Band gap, transverse speed of sound, lattice parameter a and elastic constant C33 of crystals of space group P-4m2

Below are 12 crystals of space group P-4m2 with their band gap, transverse speed of sound, lattice parameter a and elastic constant C33, calculated with r2SCAN using the unnamed plane-wave code.

| crystal | band gap (eV) | transverse speed of sound (km/s) | a (Å) | C33 (GPa) |
|---|---|---|---|---|
| Al2PN | 0.000 | 5.1 | 3.480 | 176.3 |
| Si3Ge | 0.556 | 4.6 | 3.885 | 157.9 |
| GaAlP2 | 1.884 | 4.1 | 3.867 | 139.5 |
| AlGa3P4 | 1.875 | 3.9 | 3.863 | 140.6 |
| Y2O3 | 2.081 | 3.2 | 3.766 | 216.7 |
| Gd2O3 | 1.651 | 2.5 | 3.815 | 201.6 |
| CuInS2 | 0.324 | 2.4 | 3.932 | 94.5 |
| MgCdS2 | 2.633 | 2.3 | 4.087 | 71.7 |
| MgCdSe2 | 2.048 | 1.9 | 4.280 | 61.0 |
| MgCdTe2 | 2.002 | 1.7 | 4.612 | 48.9 |
| GePb2C | 0.000 | 1.6 | 4.082 | 76.2 |
| InAuSb2 | 0.000 | 1.1 | 4.548 | 58.9 |

The transverse speed of sound is highest for Al2PN (5.1 km/s) and lowest for InAuSb2 (1.1 km/s). On the whole, the lattice parameter a drops as the transverse speed of sound rises, though not in every case.

Compare Si3Ge and Y2O3. The transverse speed of sound is 4.6 km/s for Si3Ge and 3.2 km/s for Y2O3, so Si3Ge has the higher transverse speed of sound. Still, its lattice parameter a of 3.885 Å is larger than the 3.766 Å of Y2O3. In the table, 3 crystals contain phosphorus. Their mean transverse speed of sound is 4.4 km/s, compared with 2.4 km/s for the rest. Along MgCdS2 2.3 km/s, MgCdSe2 1.9 km/s, MgCdTe2 1.7 km/s, where only one element changes down its group, the transverse speed of sound drops step by step.